**Data set: band gap, Drude plasma energy and maximum zone-centre phonon frequency without LO shift of crystals that contain magnesium**

The data set covers 7 crystals that contain magnesium. Their band gap, Drude plasma energy and maximum zone-centre phonon frequency without LO shift are computed values, from PBEsol calculations run in the unnamed plane-wave code. Band gaps calculated with PBEsol are usually smaller than measured ones.

| crystal | structure | band gap (eV) | Drude plasma energy (eV) | max. phonon at Γ, no LO shift (cm⁻¹) |
|---|---|---|---|---|
| MgTiPt2 | P4/mmm | 0.0 | 5.0 | 315.1 |
| BaMgGa | P4/nmm | 0.0 | 3.0 | 225.8 |
| LiMg | CsCl type | 0.0 | 7.0 | 323.4 |
| Y3Mg2In | P-3m1 | 0.0 | 2.6 | 230.9 |
| Ca3MgO | Pm-3m | 0.0 | 3.6 | 254.1 |
| MgAuSn | P6_3mc | 0.0 | 6.0 | 217.0 |
| MgNi3C | Pm-3m | 0.0 | 3.4 | 598.5 |

The values of maximum zone-centre phonon frequency without LO shift span from 217.0 cm⁻¹ (MgAuSn) up to 598.5 cm⁻¹ (MgNi3C). No consistent link between Drude plasma energy and maximum zone-centre phonon frequency without LO shift is apparent in these data.